### Mean nearest-neighbour distance, net spin moment per atom and surface energy of films that contain gold, calculated values

Listed in this table are 8 films that contain gold, together with their mean nearest-neighbour distance, net spin moment per atom and surface energy. All values were calculated with PBEsol using GPAW 26.7.0.

```
crystal        crystal structure    film  mean nearest-neighbour distance (Å)  net moment per atom (μB)  surface energy (J/m²)
InCoAuBi(010)             Pmn2_1  21.3 Å                                2.643                       0.0                  1.018
TiCu2Au(110)              P4/mmm   6.7 Å                                2.599                       0.2                  1.510
VAu4(110)                   I4/m   9.0 Å                                2.761                       0.5                  1.406
MnZn2Au(110)              P4/mmm   7.8 Å                                2.628                       0.8                  1.470
MnAlAu2(110)             Heusler   8.9 Å                                2.710                       1.0                  1.224
Mn2Au5(100)                 C2/m   4.5 Å                                2.727                       1.3                  1.489
MnAu2(001)                I4/mmm   8.7 Å                                2.747                       1.5                  1.596
Mn2AuIr(110)              P4/mmm   4.0 Å                                2.645                       2.1                  2.000
```

In general, a higher surface energy is accompanied by a larger net spin moment per atom, though the relation is not strict. An exception is found in TiCu2Au(110) and MnAlAu2(110). The surface energy of TiCu2Au(110) is higher (1.510 J/m² against 1.224 J/m²), but its net spin moment per atom, at 0.2 μB, is smaller than that of MnAlAu2(110), at 1.0 μB. Of the crystals listed, 5 contain manganese. Their mean net spin moment per atom is 1.3 μB, compared with 0.2 μB for the others.